Crystals of space group R3m: calculated formation energy and elastic constant C11

The following table contains calculated formation energy and elastic constant C11 for 9 crystals of space group R3m. All calculations used SevenNet-l3i5 and were run in SevenNet.

| crystal | formation energy (eV/atom) | C11 (GPa) |
|---|---|---|
| MgScGa3CdO8 | −2.1468 | 237 |
| Hf4TiCN4 | −1.6365 | 414 |
| GeSnTeSe | −0.2677 | 68 |
| Al5AsP4 | −0.6148 | 146 |
| HfVCN | −1.0788 | 503 |
| GaCuO2 | −1.0452 | 133 |
| Si9Sn7 | 0.1734 | 89 |
| AlNiAg | −0.0775 | 140 |
| Ti3Co8W | −0.3011 | 300 |

In most cases, a crystal whose elastic constant C11 is higher has a formation energy that is lower. HfVCN and MgScGa3CdO8 depart from this trend: HfVCN has the higher elastic constant C11 (503 GPa against 237 GPa), yet its formation energy is higher (−1.0788 eV/atom against −2.1468 eV/atom). A comparison of Ti3Co8W with GaCuO2 gives a further counter-example. Despite its higher elastic constant C11 (300 GPa, against 133 GPa for GaCuO2), Ti3Co8W shows a formation energy of −0.3011 eV/atom, which is higher than the value of −1.0452 eV/atom obtained for GaCuO2.